### Density of states near the Fermi level and mean nearest-neighbour distance of crystals of three elements

Listed below are the density of states near the Fermi level and mean nearest-neighbour distance of 10 crystals of three elements, as calculated using PBE and the CP2K code.

| crystal | DOS within 0.2 eV of the Fermi level (states/eV per atom) | mean nearest-neighbour distance (Å) |
|---|---|---|
| NbSiC2 (P-4m2) | 0.7 | 1.9715 |
| VWN2 (P-3m1) | 0.5 | 2.1098 |
| ZrW2N3 (I4/mmm) | 0.5 | 2.1416 |
| NbMoN2 (P-3m1) | 0.4 | 2.1989 |
| Ti2SnO (Cmmm) | 0.4 | 2.2321 |
| CoNi2Si6 (I4/mmm) | 0.2 | 2.3252 |
| Ni2RuSi6 (Immm) | 0.2 | 2.3670 |
| In2CO (R-3m) | 0.2 | 2.3887 |
| Zr2AlN (P6_3/mmc) | 0.4 | 2.4587 |
| CuAuSn2 (P-6m2) | 0.4 | 2.7031 |

Of all entries, CuAuSn2 shows the largest mean nearest-neighbour distance, 2.7031 Å, and NbSiC2 the smallest, 1.9715 Å. In general, a higher density of states near the Fermi level is accompanied by a smaller mean nearest-neighbour distance. An exception is CuAuSn2: its density of states near the Fermi level (0.4 states/eV per atom) is higher than that of CoNi2Si6 (0.2 states/eV per atom), yet its mean nearest-neighbour distance (2.7031 Å) is larger than that of CoNi2Si6 (2.3252 Å). A further exception is found for Zr2AlN and Ni2RuSi6. Although Zr2AlN has the higher density of states near the Fermi level (0.4 states/eV per atom against 0.2 states/eV per atom), its mean nearest-neighbour distance is larger than that of Ni2RuSi6 (2.4587 Å against 2.3670 Å).